The following table reports calculated density of states near the Fermi level, outward shift of the neighbours and maximum shift of a host atom for 10 hafnium vacancies, obtained with PBE in VASP.

<table>
<tr><th>crystal</th><th>crystal structure</th><th>defect</th><th>DOS within 0.4 eV of the Fermi level (states/eV per atom)</th><th>mean outward shift of neighbours (Å)</th><th>max. shift of a host atom (Å)</th></tr>
<tr><td>BaHfAl4</td><td>R3m</td><td>Hf vacancy, +1% biaxial strain in the (111) plane, cell of 23 atoms</td><td>0.63</td><td>0.047</td><td>0.377</td></tr>
<tr><td>HfPd2</td><td>I4/mmm</td><td>Hf vacancy, +2.4% biaxial strain in the (001) plane, cell of 26 atoms</td><td>0.62</td><td>0.015</td><td>0.323</td></tr>
<tr><td>Hf5N5O2</td><td>C2/m</td><td>Hf vacancy (next to 5 N and 1 O), cell of 35 atoms</td><td>0.09</td><td>0.163</td><td>0.316</td></tr>
<tr><td>HfTiN2</td><td>Cmmm</td><td>Hf vacancy (site 2 of 2), cell of 23 atoms</td><td>0.32</td><td>0.060</td><td>0.172</td></tr>
<tr><td>Zr2HfTiN2</td><td>Amm2</td><td>Hf vacancy, cell of 23 atoms</td><td>0.63</td><td>0.084</td><td>0.161</td></tr>
<tr><td>HfC</td><td>P6_3/mmc</td><td>Hf vacancy, cell of 31 atoms</td><td>0.27</td><td>0.145</td><td>0.149</td></tr>
<tr><td>ZrHfC2</td><td>P4/mmm</td><td>Hf vacancy, cell of 31 atoms</td><td>0.27</td><td>0.111</td><td>0.116</td></tr>
<tr><td>Hf4AlN3</td><td>P6_3/mmc</td><td>Hf vacancy (6-fold site), cell of 47 atoms</td><td>0.27</td><td>0.089</td><td>0.098</td></tr>
<tr><td>HfIr3</td><td>Cu3Au type</td><td>Hf vacancy, cell of 31 atoms</td><td>0.87</td><td>-0.080</td><td>0.080</td></tr>
<tr><td>HfN</td><td>rock salt</td><td>Hf vacancy, cell of 31 atoms</td><td>0.29</td><td>0.056</td><td>0.056</td></tr>
</table>

In general, the density of states near the Fermi level decreases as the outward shift of the neighbours increases, so that a larger outward shift of the neighbours mostly goes with a lower density of states near the Fermi level. This trend is not without exceptions. The Hf vacancy in Zr2HfTiN2 has a larger outward shift of the neighbours than the Hf vacancy in HfN (0.084 Å against 0.056 Å), yet its density of states near the Fermi level is higher (0.63 states/eV per atom against 0.29 states/eV per atom). Among the crystals considered, the Hf vacancy in Hf5N5O2 has the largest outward shift of the neighbours (0.163 Å), whereas the Hf vacancy in HfIr3 has the smallest outward shift of the neighbours (-0.080 Å).